Films with (11-20) faces: ionisation energy and minimum direct gap

Here we collect 8 films with (11-20) faces and list their ionisation energy and minimum direct gap. All values were calculated with RPBE, using SIESTA. Keep in mind that the structures were not relaxed with the same method: the relaxation was done with PBEsol.

| crystal | crystal structure | film | ionisation energy (eV) | minimum direct gap (eV) |
|---|---|---|---|---|
| LaLuY2O6(11-20) | P3m1 | 7.4 Å | 3.85 | 3.274 |
| ZnHgSeS(11-20) | P3m1 | 10.1 Å | 5.57 | 1.412 |
| Si3Sn(11-20) | R3m | 6.1 Å, H-capped | 4.73 | 1.557 |
| MgCd3Se3S(11-20) | R3m | 6.4 Å | 5.68 | 2.132 |
| AlIn2AsP2(11-20) | P3m1 | 4.1 Å | 5.34 | 2.132 |
| CdHgTeSe(11-20) | R3m | 8.9 Å | 5.21 | 1.166 |
| Ga4InSb5(11-20) | R3m | 8.8 Å | 4.34 | 1.127 |
| AlGaO3(11-20) | R3c | 4.9 Å | 6.62 | 2.130 |

Of all the crystals listed, AlGaO3(11-20) has the highest ionisation energy (6.62 eV) and LaLuY2O6(11-20) the lowest (3.85 eV). Sorting the table by ionisation energy does not put the minimum direct gap in any recognisable order.